## Computed mean nearest-neighbour distance and band gap in crystals of space group F-43m that contain oxygen

For this exercise I calculated the mean nearest-neighbour distance and band gap of 10 crystals of space group F-43m that contain oxygen with PBE, running CP2K 2026.2, and collected the results in the table below. The mean atomic mass in the table is not a result of the calculations. It follows from the formula alone.

| crystal | mean nearest-neighbour distance (Å) | mean atomic mass (u) | band gap (eV) |
|---|---|---|---|
| ZrTiO4 | 1.85 | 33.8 | 3.9 |
| Na4WMoO8 | 1.98 | 35.7 | 4.4 |
| KLaTiNbO6 | 2.16 | 41.5 | 0.0 |
| CsLaTiNbO6 | 2.20 | 50.9 | 0.0 |
| BaNaTiBiO6 | 2.18 | 51.3 | 0.3 |
| TaZnSbO6 | 2.05 | 51.6 | 0.0 |
| CaZrSnPbO6 | 2.24 | 55.3 | 3.0 |
| BaNaZrBiO6 | 2.28 | 55.7 | 0.9 |
| CaZrHfPbO6 | 2.23 | 61.3 | 2.9 |
| BaNaHfBiO6 | 2.25 | 64.4 | 0.9 |

I see a tendency for mean nearest-neighbour distance and mean atomic mass to go up together, with some exceptions. Not every pair fits. The mean atomic mass of CsLaTiNbO6 is lower than that of TaZnSbO6 (50.9 u against 51.6 u), although the mean nearest-neighbour distance of CsLaTiNbO6 is larger (2.20 Å against 2.05 Å). Of all entries, BaNaZrBiO6 has the largest mean nearest-neighbour distance, at 2.28 Å, and ZrTiO4 the smallest, at 1.85 Å. With PBE, calculated band gaps usually come out smaller than the measured values.